We report the volume per atom, electronic permittivity and bulk modulus of 15 crystals that contain bromine. All values were obtained from PBE+D3(BJ) calculations performed with VASP 6.6.1.

| crystal | volume per atom (Å³) | electronic relative permittivity | bulk modulus (GPa) |
|---|---|---|---|
| Be2BrCl3 (Cm) | 23.3 | 2.75 | 10.96 |
| Mg2BrCl3 (Cm) | 23.3 | 3.01 | 21.19 |
| Mg2Br3Cl (Cm) | 25.4 | 3.29 | 20.39 |
| Cd2BrCl3 (P3m1) | 25.9 | 3.68 | 21.12 |
| Ca2I3Br (P3m1) | 37.5 | 3.73 | 14.41 |
| Mg4I5Br3 (Cm) | 31.1 | 3.98 | 17.81 |
| Ca2H2BrCl (P4mm) | 17.5 | 3.99 | 37.13 |
| CdBr2 (R-3m) | 29.0 | 4.14 | 19.81 |
| CdSnBr6 (R3) | 31.3 | 4.28 | 13.17 |
| BiBr3 (C2/m) | 35.6 | 4.83 | 10.66 |
| BiSbBr6 (R3) | 34.5 | 5.15 | 11.19 |
| Au2BrCl (I-4m2) | 26.3 | 5.63 | 19.00 |
| GaSBr (Pmmn) | 22.9 | 6.37 | 27.48 |
| Sn2I3Br (P3m1) | 38.7 | 6.49 | 14.11 |
| Bi3SbBr4O4 (I4mm) | 20.7 | 6.86 | 40.24 |

The volume per atom generally runs counter to the bulk modulus, being smaller in crystals whose bulk modulus is higher. This tendency is not without exceptions. Although Mg4I5Br3 has the higher bulk modulus (17.81 GPa against 10.96 GPa for Be2BrCl3), its volume per atom of 31.1 Å³ is larger than that of Be2BrCl3, 23.3 Å³. Of all entries, Bi3SbBr4O4 shows the highest bulk modulus, 40.24 GPa, whereas the bulk modulus of BiBr3, 10.66 GPa, is the lowest.